Calculated change in volume per atom and distance to the site's neighbours for point defects in crystals that contain silicon

Listed here are 8 point defects in crystals that contain silicon with their change in volume per atom and distance to the site's neighbours. These are calculated values, obtained with SevenNet-l3i5 in SevenNet 0.13.0, not measurements.

| crystal | crystal structure | defect | change in volume (%) | mean distance to neighbours (Å) |
|---|---|---|---|---|
| TiSi2 | Fddd | As-doped, +2.4% biaxial strain in the (001) plane, cell of 36 atoms | 0.206 | 2.754 |
| SiGeSn2O8 | Cmmm | Sb-doped, cell of 24 atoms | 1.522 | 2.065 |
| Nb4SiC3 | P6_3/mmc | 25% Sb | 1.937 | 3.007 |
| Si3GeO8 | Cmmm | 12.5% N | 2.155 | 1.821 |
| Si3Ge | P3m1 | 11.1% Ga | 2.391 | 2.440 |
| Si3Ge2SnN8 | Pm | Hf-doped, cell of 28 atoms | 4.906 | 2.037 |
| Si3C | P3m1 | 25% P | 8.036 | 2.320 |
| NiSi | Pnma | 25% Au | 10.353 | 2.684 |

Of the crystals listed, NiSi with 25% Au has the largest change in volume per atom, at 10.353 %, and As-doped TiSi2 has the smallest change in volume per atom, at 0.206 %. For these crystals the change in volume per atom and the distance to the site's neighbours appear unrelated, at least in any way that is clear from the table.